Minimum direct gaps across crystals that contain cadmium

We calculated the minimum direct gaps of 10 crystals that contain cadmium. The method was LDA, and the runs were done in VASP 6.6.1. The atoms were not relaxed in these runs. That step had been done before, with PBEsol. The mean atomic mass is the exception among the columns. It follows from the formula alone.

```
crystal      structure  mean atomic mass (u)  minimum direct gap (eV)
Ca5CdO6             Cm                    34                     2.38
MgZnCd2S4           Pm                    55                     1.54
CdSnO3             R-3                    56                     1.22
ZnCd2SeS2        I-4m2                    72                     0.83
BaCdAsF         P4/nmm                    86                     0.82
ZrCdAu6Se6          R3                   133                     0.57
Mg2Zn3Cd3O8         Pm                    44                     0.53
CdPb3Te2Se2        R3m                   143                     0.51
ZnCdSe2            R3m                    84                     0.51
Cd5Te4Se           I-4                   115                     0.50
```

Ca5CdO6 has the largest minimum direct gap here, 2.38 eV. Cd5Te4Se has the smallest, 0.50 eV. Put the mean atomic mass next to the minimum direct gap. Where the mean atomic mass is higher, the minimum direct gap is mostly smaller. ZnCd2SeS2 and Mg2Zn3Cd3O8 break the pattern. The mean atomic mass of ZnCd2SeS2 is higher: 72 u against 44 u. But its minimum direct gap is larger: 0.83 eV against 0.53 eV. Likewise for ZrCdAu6Se6 compared with ZnCdSe2. The higher mean atomic mass belongs to ZrCdAu6Se6, with 133 u against 84 u. Its minimum direct gap should then follow the tendency. Instead it is larger, with 0.57 eV against 0.51 eV for ZnCdSe2. Group the crystals. The 5 that contain selenium have a mean minimum direct gap of 0.58 eV. The remaining ones have a mean of 1.30 eV.